Calculations with PBEsol in VASP were carried out for 12 crystals that contain oxygen. The table lists the resulting maximum atomic spin moment and mean nearest-neighbour distance. The mean atomic mass column was taken from the formula, not from the calculations.

```
crystal	structure	max. spin moment of an atom (μB)	mean nearest-neighbour distance (Å)	mean atomic mass (u)
La2NiSiO6	P4/mmm	0.4	1.97	46
Ti2TaNbO8	Pnc2	0.4	1.98	41
Cu2SiO4	I-42m	0.6	1.73	31
Ce2LuYO6	P3m1	0.9	2.27	64
HfTiNbVO8	Pmmm	1.4	1.97	42
Cd2Co3O5	I-4m2	2.4	2.00	48
LaCrTeO6	P-31c	2.7	2.01	46
MnFePb2O6	P4/mmm	2.7	2.07	62
Sr4MnCuO6	C2/m	3.1	2.10	47
KLiMn3O6	C2	3.5	1.98	28
Fe2Sb2O7	C2/m	3.7	1.95	42
KHf2FeO6	Amm2	3.9	2.06	55
```

Ce2LuYO6 came out with the largest mean nearest-neighbour distance, 2.27 Å. At the other end, Cu2SiO4 gave 1.73 Å. As a rule, where the mean nearest-neighbour distance was larger, the mean atomic mass was higher too. KLiMn3O6 and Fe2Sb2O7 went against this trend. KLiMn3O6 had the larger mean nearest-neighbour distance of the two (1.98 Å against 1.95 Å), yet its mean atomic mass was lower: 28 u against 42 u. The tendency also failed for Ti2TaNbO8 compared with La2NiSiO6. The mean nearest-neighbour distance was larger for Ti2TaNbO8, at 1.98 Å against 1.97 Å for La2NiSiO6, and yet the mean atomic mass of Ti2TaNbO8, at 41 u, was lower than the 46 u of La2NiSiO6.